## Table of surface energy and mean nearest-neighbour distance: films with (010) faces

We calculated the surface energy and mean nearest-neighbour distance of 10 films with (010) faces with PET-OMat-S in UPET 0.3.1 and give the results in the table.

\begin{tabular}{lrrrr}
\hline
crystal & crystal structure & film & surface energy (J/m²) & mean nearest-neighbour distance (Å) \\
\hline
MoCS(010) & Cmc2\_1 & 5.0 Å & -0.3 & 1.88 \\
Ge2SnTe2Se(010) & Cm & 4.2 Å & 0.2 & 2.74 \\
NiGe(010) & Pmmn & 8.4 Å & 1.1 & 2.38 \\
Hf2TiCN2(010) & Imm2 & 9.0 Å & 1.2 & 2.17 \\
MgCu2O3(010) & Pmmn & 9.3 Å & 1.3 & 1.96 \\
MoSiGe(010) & P2\_1/m & 6.8 Å & 1.8 & 2.51 \\
ScInN2(010) & C2/m & 8.2 Å & 2.0 & 2.18 \\
Zr4CN3(010) & C2/m & 6.5 Å & 2.5 & 2.15 \\
Nb2Cr2CN(010) & P2\_1/m & 9.1 Å & 2.7 & 2.02 \\
Zr2CN(010) & C2/m & 6.6 Å & 2.7 & 2.14 \\
\hline
\end{tabular}

The mean nearest-neighbour distance is largest for Ge2SnTe2Se(010) (2.74 Å) and smallest for MoCS(010) (1.88 Å). Knowing the mean nearest-neighbour distance of a crystal in this set says little about its surface energy. With a mean nearest-neighbour distance of 2.17 Å for Hf2TiCN2(010) and 2.14 Å for Zr2CN(010), the two are close in mean nearest-neighbour distance. Their surface energies, 1.2 J/m² and 2.7 J/m², are not.